Table of longitudinal speed of sound, elastic constant C33, shear modulus and volume per atom for crystals of space group P3m1

This table gives the longitudinal speed of sound, elastic constant C33, shear modulus and volume per atom of 15 crystals of space group P3m1. All values were calculated with PET-MAD-S 1.6 using UPET.

```
crystal,longitudinal speed of sound (km/s),C33 (GPa),shear modulus (GPa),volume per atom (Å³)
Ti3Mo3C2N4,8.582,563,172.43,10.1
HfCuN2,5.563,377,69.38,11.5
TiAl2Cu,5.610,210,36.25,15.1
ZnBeS2,6.524,191,45.33,17.0
AgAuPd2Sn,3.455,186,18.47,19.0
Ga6SbAs3N2,4.686,168,33.88,19.7
Al6AsP5,7.332,159,46.32,20.9
Si4GePb,5.039,140,37.82,23.7
CuAgAuSn,3.008,137,3.47,18.1
InCu2Pd2SnBi2,3.452,129,24.54,20.6
Al2SbAs,5.052,127,32.08,26.2
MgHgTeSe,3.132,74,11.64,31.5
Hg4Te2SeS,2.742,71,11.61,31.7
CdHg2Te2Se,2.784,69,10.50,33.5
Mg5HgTe4Se2,3.615,65,13.23,31.5
```

As a rule, though with some exceptions, I find a smaller volume per atom for crystals whose elastic constant C33 is higher. For Ga6SbAs3N2 and CuAgAuSn, the trend is reversed: Ga6SbAs3N2 has the higher elastic constant C33 of the two (168 GPa and 137 GPa), but the volume per atom of Ga6SbAs3N2 (19.7 Å³) is larger than that of CuAgAuSn (18.1 Å³).